The values in the table are computed ones: the maximum gap near the Fermi level, distance to the site's neighbours and substitution energy of 6 oxygen-doped crystals, from r2SCAN+rVV10 runs in the unnamed plane-wave code.

```
crystal     crystal structure                     defect  max. gap near the Fermi level (eV)  mean distance to neighbours (Å)  substitution energy (eV)
BN                      P-6m2  O-doped, cell of 48 atoms                               4.337                             1.48                      1.63
SiC                      P3m1  O-doped, cell of 70 atoms                               1.741                             2.05                      0.13
BP                        R3m  O-doped, cell of 50 atoms                               0.651                             1.56                     -0.03
CdSiN2                 Pna2_1  O-doped, cell of 32 atoms                               1.648                             1.74                     -1.23
GeSe                     Pnma  O-doped, cell of 32 atoms                               1.173                             1.99                     -1.24
Sc3Ga2InN6                 Cm  O-doped, cell of 24 atoms                               1.789                             2.27                     -2.17
```

Sorted from the highest substitution energy to the lowest substitution energy, the list starts with O-doped BN at 1.63 eV and ends with O-doped Sc3Ga2InN6 at -2.17 eV. A lower substitution energy is usually found in the crystals with a larger distance to the site's neighbours, although not in every case. An example that breaks the trend is O-doped SiC, which has a larger distance to the site's neighbours than O-doped CdSiN2 (2.05 Å and 1.74 Å) but a substitution energy that is higher (0.13 eV and -1.23 eV). Each defect is neutral, and its energy is counted for atoms exchanged with the pure elements.